**Results for crystals of space group R-3m: Young's modulus and volume per atom**

For 16 crystals of space group R-3m, the Young's modulus and volume per atom were computed with VASP 6.6.1 using PBEsol. The values are collected in the table below.

```
crystal     Young's modulus (GPa)  volume per atom (Å³)
Cs2HF                          23                 28.29
Sn2SeS                         82                 24.95
In2SbP                         60                 23.82
ScAuS2                         48                 22.06
Sc2AsSe                       140                 19.86
AlAgS2                         60                 19.26
Ni3Pb2S2                       79                 17.19
Nb2W3                         277                 16.33
SrCaO2                        165                 15.23
SrCa3O4                       181                 14.41
GaInCu2O4                     118                 12.30
B6Sb                          322                 10.24
Mg2AlGa3O8                    215                 10.22
Zr2HfB6                       557                  9.97
Zr2TiB6                       554                  9.58
Nb2MoB6                       486                  8.95
```

The highest Young's modulus in the table, 557 GPa, belongs to Zr2HfB6, whereas Cs2HF has the lowest, 23 GPa. Broadly speaking, Young's modulus and volume per atom move in opposite directions: the crystals whose Young's modulus is higher mostly show a smaller volume per atom. A comparison of Nb2W3 with GaInCu2O4 runs the other way. With 277 GPa against 118 GPa, the Young's modulus of Nb2W3 is higher, while its volume per atom, 16.33 Å³ against 12.30 Å³, is larger. Another departure concerns Sn2SeS, whose Young's modulus of 82 GPa is higher than the 60 GPa of AlAgS2. Even so, the volume per atom of Sn2SeS (24.95 Å³) is larger than that of AlAgS2 (19.26 Å³). A mean Young's modulus of 480 GPa holds for the 4 crystals that contain boron, and one of 121 GPa for all other entries.